Results for crystals of three elements: mean nearest-neighbour distance, density and formation energy

Calculations with PBE+D3(BJ) in the unnamed plane-wave code gave the mean nearest-neighbour distance, density and formation energy of 8 crystals of three elements. These values are collected in the table.

| crystal | structure | mean nearest-neighbour distance (Å) | density (g/cm³) | formation energy (eV/atom) |
|---|---|---|---|---|
| In3B5N8 | P3m1 | 1.81 | 4.63 | 0.192 |
| MgAl2H8 | P-3m1 | 1.64 | 1.08 | −0.013 |
| ScB5N6 | P-6m2 | 1.58 | 2.49 | −0.091 |
| CaSe3N | R-3 | 2.09 | 4.40 | −0.291 |
| Ga4Te3Se | P-3m1 | 2.54 | 5.37 | −0.351 |
| PtSeS | P3m1 | 2.45 | 9.20 | −0.419 |
| TaMoSe4 | C2/m | 2.55 | 8.04 | −0.736 |
| Al8Se5S3 | P3m1 | 2.40 | 3.15 | −0.748 |

In formation energy, In3B5N8 leads the table with 0.192 eV/atom. Al8Se5S3 comes last with −0.748 eV/atom. Crystals with a higher formation energy mostly have a smaller mean nearest-neighbour distance. In3B5N8 and ScB5N6 break the tendency. With 0.192 eV/atom, the formation energy of In3B5N8 is higher than the −0.091 eV/atom of ScB5N6. Its mean nearest-neighbour distance, 1.81 Å, is larger than the 1.58 Å of ScB5N6. The mean formation energy is −0.509 eV/atom for the 5 crystals that contain selenium. It is 0.029 eV/atom for the remaining ones.